This section reports the substitution energy and change in volume per atom of 9 point defects in crystals that contain zinc. The values were calculated with UPET 0.3.1, using PET-OMAD-S.

<table>
<tr><th>crystal</th><th>crystal structure</th><th>defect</th><th>substitution energy (eV)</th><th>change in volume (%)</th></tr>
<tr><td>ZnCu2SiTe4</td><td>I-42m</td><td>Sn-doped, cell of 32 atoms</td><td>1.422</td><td>-0.01</td></tr>
<tr><td>CdZnS2</td><td>P-4m2</td><td>Ag-doped, cell of 32 atoms</td><td>1.595</td><td>-0.61</td></tr>
<tr><td>Zn3Al2Pt3</td><td>Pm</td><td>Si-doped, cell of 32 atoms</td><td>0.851</td><td>-0.13</td></tr>
<tr><td>Zn2Al5</td><td>C2/m</td><td>In-doped, +1.5% biaxial strain in the (001) plane, cell of 35 atoms</td><td>0.310</td><td>1.08</td></tr>
<tr><td>ZnS</td><td>zinc blende</td><td>Cl-doped, cell of 32 atoms</td><td>0.776</td><td>1.19</td></tr>
<tr><td>VZn3</td><td>Cu3Au type</td><td>Ga-doped, cell of 32 atoms</td><td>-0.571</td><td>0.17</td></tr>
<tr><td>Mg3Zn5O8</td><td>P3m1</td><td>Y-doped, cell of 48 atoms</td><td>-0.765</td><td>1.85</td></tr>
<tr><td>La2Zn2SbAsO2</td><td>P4mm</td><td>Al-doped, cell of 32 atoms</td><td>0.224</td><td>1.04</td></tr>
<tr><td>ZnGeAs2</td><td>I-42d</td><td>Sn-doped, cell of 32 atoms</td><td>0.012</td><td>1.42</td></tr>
</table>

When the crystals are compared in pairs, the one with the larger change in volume per atom usually has the lower substitution energy. Compare Cl-doped ZnS and Ga-doped VZn3: the change in volume per atom is larger for Cl-doped ZnS (1.19 % against 0.17 %), whereas the substitution energy of Cl-doped ZnS is higher (0.776 eV against -0.571 eV). This does not follow the tendency. Of the crystals listed, Ag-doped CdZnS2 has the highest substitution energy, 1.595 eV, and Y-doped Mg3Zn5O8 has the lowest substitution energy, -0.765 eV.